VASP was used with PBE+U to calculate the net spin moment per atom outside the frozen 4f shells and band gap on the k-point mesh of 9 crystals of space group C2/m that contain oxygen. The table gives the results. Gaps under 0.1 eV are given as zero.

```
crystal       net moment per atom, without frozen 4f (μB)  gap on the k-point mesh (eV)
BaTb2Co2O7                                           0.33                          0.00
BaPr2Mn3O9                                           0.73                          0.00
SmV4Cu3O12                                           0.00                          0.00
BaHo2Ni2O7                                           0.17                          0.00
BaTb2Mn2O7                                           0.67                          0.00
SmV4Ni3O12                                           0.05                          0.00
RbDyCoO3                                             0.50                          0.82
Er2Mn3Sb3O14                                         0.18                          1.24
TmFeGe2O7                                            0.00                          2.98
```

Of the crystals listed, 3 contain manganese. Their net spin moment per atom outside the frozen 4f shells averages 0.53 μB, against 0.18 μB for the others. The band gap on the k-point mesh and the net spin moment per atom outside the frozen 4f shells are not clearly related here.